Table of formation energy, electronic permittivity, minimum direct gap and minimum optical phonon frequency: crystals of space group I-4

The table below lists the formation energy, electronic permittivity, minimum direct gap and minimum optical phonon frequency of 6 crystals of space group I-4, all calculated with r2SCAN+D3(BJ)-ATM in the unnamed plane-wave code.

| crystal | formation energy (eV/atom) | electronic relative permittivity | minimum direct gap (eV) | min. optical phonon at Γ (cm⁻¹) |
|---|---|---|---|---|
| LuYV2O8 | -3.2754 | 4.7 | 3.06 | 130 |
| YScV2O8 | -3.2091 | 5.1 | 2.94 | 162 |
| YV2InO8 | -2.7694 | 5.0 | 2.53 | 136 |
| YV2AlO8 | -2.8850 | 5.1 | 2.46 | -174 |
| YV2GaO8 | -2.6778 | 5.4 | 2.28 | -78 |
| MgCdSn2P4 | -0.2918 | 9.2 | 1.38 | 71 |

The minimum direct gaps and formation energies broadly run against each other: where the minimum direct gap is larger, the formation energy is mostly lower. The trend does not hold for YV2InO8 and YV2AlO8. Although the minimum direct gap of YV2InO8 is larger (2.53 eV compared with 2.46 eV), its formation energy of -2.7694 eV/atom is higher than the -2.8850 eV/atom of YV2AlO8. Of all entries, MgCdSn2P4 shows the highest formation energy (-0.2918 eV/atom). At the other end stands LuYV2O8, with -3.2754 eV/atom. The series YV2AlO8 -2.8850 eV/atom, YV2GaO8 -2.6778 eV/atom, YV2InO8 -2.7694 eV/atom shows no steady trend in the formation energy as one element moves down its group. Any negative frequency listed in the table above represents an imaginary mode. Its presence means that the structure, as given, is not stable.